## Transverse speed of sound, elastic constant C13 and density of crystals that contain vanadium

Calculated transverse speed of sound, elastic constant C13 and density of 13 crystals that contain vanadium. Method PET-OMat-S, program UPET 0.3.1.

| crystal | transverse speed of sound (km/s) | C13 (GPa) | density (g/cm³) |
|---|---|---|---|
| TiV3Al2C2 (P3m1) | 5.032 | 84.69 | 4.63 |
| V5MoN6 (P-6m2) | 5.911 | 170.38 | 6.77 |
| ZrVN2 (R-3m) | 4.307 | 159.35 | 6.70 |
| VCu8 (I4/mmm) | 2.253 | 128.69 | 8.49 |
| ZrV2Co2 (I4/mmm) | 2.236 | 138.21 | 6.99 |
| VCrN2 (P4/mmm) | 4.330 | 133.31 | 6.21 |
| HfVO4 (P-42_1m) | 3.798 | 149.30 | 7.07 |
| ScVB2O6 (R-3) | 4.676 | 102.38 | 3.60 |
| TaVO4 (P-42_1m) | 3.498 | 144.37 | 7.11 |
| HfV2WN4 (P3m1) | 4.413 | 169.65 | 10.92 |
| VMn4Cr2W (R-3m) | 3.232 | 150.45 | 9.72 |
| NbVSi2 (R-3m) | 3.049 | 127.58 | 5.24 |
| Nb3V3Ru2 (R3m) | 2.893 | 173.18 | 8.60 |

Crystals with a higher elastic constant C13 mostly have a higher density. An exception is ZrVN2: its elastic constant C13 is higher than that of VCu8 (159.35 GPa against 128.69 GPa), yet its density is lower (6.70 g/cm³ against 8.49 g/cm³). The highest density belongs to HfV2WN4 at 10.92 g/cm³, the lowest density to ScVB2O6 at 3.60 g/cm³.